The following table reports calculated values of the minimum direct gaps for 13 crystals that contain lithium, obtained at the PBEsol level in Quantum ESPRESSO. Only the mean atomic mass is independent of the calculations, being determined by the formula alone.

```
crystal            minimum direct gap (eV)  mean atomic mass (u)
Li6MgF8 (Fm-3m)                        8.4                  14.5
Li3VO4 (Pnma)                          3.9                  17.0
Li3Al2GaO6 (C2/m)                      5.4                  20.0
LiScO2 (P4_12_12)                      4.3                  21.0
Li3BrO (Pm-3m)                         4.3                  23.3
Li16TaNbP8O (R3)                       1.9                  24.0
SrLi4P2 (R-3m)                         1.7                  25.3
K3LiO2 (Pn-3m)                         1.6                  26.0
LiInSi2O6 (C2/c)                       3.9                  27.4
Li2AgCl3 (Immm)                        3.5                  38.0
KLiSe2 (P6_3/mmc)                      0.2                  51.0
BaLiTeF (P4/nmm)                       2.5                  72.7
LiAu7O4 (C2/m)                         0.4                 120.8
```

The minimum direct gap spans the range from 0.2 eV for KLiSe2 to 8.4 eV for Li6MgF8. Taken together, the entries show the minimum direct gap falling as the mean atomic mass grows in most cases, so that a higher mean atomic mass mostly goes with a smaller minimum direct gap. A counterexample is provided by LiInSi2O6, whose mean atomic mass is higher than that of Li16TaNbP8O (27.4 u against 24.0 u) while its minimum direct gap is larger (3.9 eV against 1.9 eV).